# Crystals of four elements: shear modulus, transverse speed of sound and longitudinal speed of sound

Calculations with LDA in the unnamed code supplied the shear modulus, transverse speed of sound and longitudinal speed of sound for the 11 crystals of four elements listed here.

```
crystal    structure  shear modulus (GPa)  transverse speed of sound (km/s)  longitudinal speed of sound (km/s)
CaCoNiSn2      I-4m2                   19                             1.643                                 4.0
GaIn3SbP3        R3m                   32                             2.484                                 4.6
Ca2WMoO8         I-4                   33                             2.429                                 5.0
Ga3InSbP3        R3m                   41                             2.877                                 5.1
BaBiAsO6        P312                   41                             2.530                                 4.9
Si7Ge7SnC        R3m                   55                             3.543                                 6.0
LaScNb2O8         C2                   58                             3.155                                 6.5
ScAlGa2O6         Cm                   75                             3.908                                 7.5
ScGaIn2O6         R3                   76                             3.419                                 6.8
AlGaIn2O6      P-6m2                   88                             3.704                                 7.1
SrSn2PbO6     P4/mmm                   96                             3.473                                 6.2
```

Read row by row, the table suggests that the shear modulus mostly follows the longitudinal speed of sound upward. The trend fails for ScAlGa2O6 against SrSn2PbO6: ScAlGa2O6 leads in longitudinal speed of sound (7.5 km/s against 6.2 km/s), but its shear modulus is lower (75 GPa against 96 GPa). Of all the entries, SrSn2PbO6 shows the highest shear modulus and CaCoNiSn2 the lowest: 96 GPa against 19 GPa.